I have now computed mean nearest-neighbour distance, product of resistivity and mean free path and Drude plasma energy for 15 crystals of the CsCl type with PBEsol, running the unnamed code, and the results are collected in the following table.

| crystal | mean nearest-neighbour distance (Å) | resistivity × mean free path (×10⁻¹⁶ Ω m²) | Drude plasma energy (eV) |
|---|---|---|---|
| ZrOs | 2.81 | 16.753 | 5.2 |
| SrCd | 3.44 | 14.938 | 4.8 |
| LaMg | 3.38 | 14.301 | 3.8 |
| BaLi | 3.76 | 13.006 | 3.9 |
| BaZn | 3.46 | 12.935 | 5.1 |
| YMg | 3.26 | 11.260 | 3.8 |
| CaCd | 3.26 | 10.642 | 6.2 |
| AlCu | 2.56 | 9.124 | 7.5 |
| LiPd | 2.55 | 8.872 | 7.2 |
| TaSi | 2.70 | 6.801 | 6.7 |
| NbW | 2.78 | 6.686 | 8.3 |
| TaW | 2.78 | 6.178 | 8.2 |
| VW | 2.64 | 5.874 | 7.9 |
| ReW | 2.70 | 4.853 | 8.7 |
| NiMo | 2.56 | 4.424 | 6.8 |

BaLi comes out with the largest mean nearest-neighbour distance in the table, 3.76 Å, while the smallest mean nearest-neighbour distance, 2.55 Å, belongs to LiPd. As far as I can see, the product of resistivity and mean free path tends to follow the mean nearest-neighbour distance: where the mean nearest-neighbour distance is larger, the product of resistivity and mean free path is usually larger too. The trend does not hold for ReW and LiPd. Although the mean nearest-neighbour distance of ReW is larger (2.70 Å compared with 2.55 Å), its product of resistivity and mean free path of 4.853 ×10⁻¹⁶ Ω m² is smaller than the 8.872 ×10⁻¹⁶ Ω m² of LiPd. The same kind of exception appears for BaZn and ZrOs. With 3.46 Å, the mean nearest-neighbour distance of BaZn is larger than the 2.81 Å of ZrOs, yet the product of resistivity and mean free path of BaZn, 12.935 ×10⁻¹⁶ Ω m², is smaller than that of ZrOs, 16.753 ×10⁻¹⁶ Ω m². ZrOs and TaW have nearly the same mean nearest-neighbour distance (2.81 Å and 2.78 Å), yet their product of resistivity and mean free path differs clearly, at 16.753 ×10⁻¹⁶ Ω m² against 6.178 ×10⁻¹⁶ Ω m².